## Calculated density and minimum optical phonon frequency of crystals that contain silicon

The density and minimum optical phonon frequency of 17 crystals that contain silicon were calculated with PET-MAD-S 1.6, using UPET, and are collected in the table.

| crystal | structure | density (g/cm³) | min. optical phonon at Γ (cm⁻¹) |
|---|---|---|---|
| Hf3W4Si5 | Cm | 11.815 | 72.08 |
| WSiGe | Cmmm | 11.093 | 142.82 |
| PdPtSi2 | Pmn2_1 | 9.961 | 60.42 |
| TiWSi2 | Pmm2 | 8.247 | 176.13 |
| Ti4PdPt3Si4 | P-43m | 8.226 | 112.67 |
| ZrPd3Si3Ge | Pm | 7.446 | 56.37 |
| Zr3TaSi3Ge | Pmm2 | 7.106 | -127.09 |
| HfSiGe2O8 | Cmm2 | 6.834 | 104.92 |
| SiSnPb | Pm | 6.207 | 27.18 |
| Ti3VSi2Ge2 | Pmmm | 5.578 | -40.17 |
| HfTi2VSi8 | C222 | 5.418 | 149.23 |
| Si4PbC5 | I-4 | 5.406 | 184.55 |
| HfSi4Ge4C | R3m | 4.989 | -39.44 |
| BaCaCu2Si2 | Pmm2 | 4.386 | 91.82 |
| NbSi4C5 | R3m | 3.968 | 101.80 |
| Si2Ge | Imm2 | 3.400 | 109.25 |
| Si5GeP8 | Pm | 2.650 | -110.30 |

In this table the density and the minimum optical phonon frequency show no clear relation. Crystals that contain tungsten (3 of them) have an average density of 10.385 g/cm³, and the others one of 5.827 g/cm³. The highest density belongs to Hf3W4Si5 (11.815 g/cm³) and the lowest to Si5GeP8 (2.650 g/cm³). In the table of phonon frequencies, a negative entry denotes an imaginary frequency, and this indicates that the structure is not stable in this form.